## Films with (010) faces: density of states near the Fermi level and work function

All of the numbers in the following table come from calculations with r2SCAN, run in VASP. They give the density of states near the Fermi level and work function of 9 films with (010) faces. For these calculations we started from crystal structures that had been relaxed with PBEsol.

```
crystal         crystal structure    film  DOS within 0.2 eV of the Fermi level (states/eV per atom)  work function (eV)
Zr5HfN6(010)                 C2/m   9.6 Å                                                      0.326               2.580
NiSi2P3(010)                 Imm2  11.1 Å                                                      0.396               5.724
NiRuGe2(010)               Pmc2_1  12.3 Å                                                      0.435               4.303
Mo2Si3Ge(010)                Amm2   6.8 Å                                                      0.573               4.185
Fe3Co(010)                   Immm   5.9 Å                                                      0.641               4.905
TiAs2(010)                   Pnnm   9.8 Å                                                      0.671               4.790
CoNiSiGe(010)              Pmn2_1  10.5 Å                                                      0.728               4.835
Zr2HfTiN2(010)               Amm2   7.6 Å                                                      0.729               3.274
TiNiSi(010)                  Pnma   5.4 Å                                                      1.165               4.583
```

Reading down the column, we find that the work function is largest for NiSi2P3(010), at 5.724 eV, and smallest for Zr5HfN6(010), at 2.580 eV. Knowing the work function of a crystal in this table does not tell us much about its density of states near the Fermi level, since the two show no clear relation here. It can also help to split the table into groups. The 4 crystals that contain nickel have a mean work function of 4.861 eV, while the rest have a mean of 3.947 eV.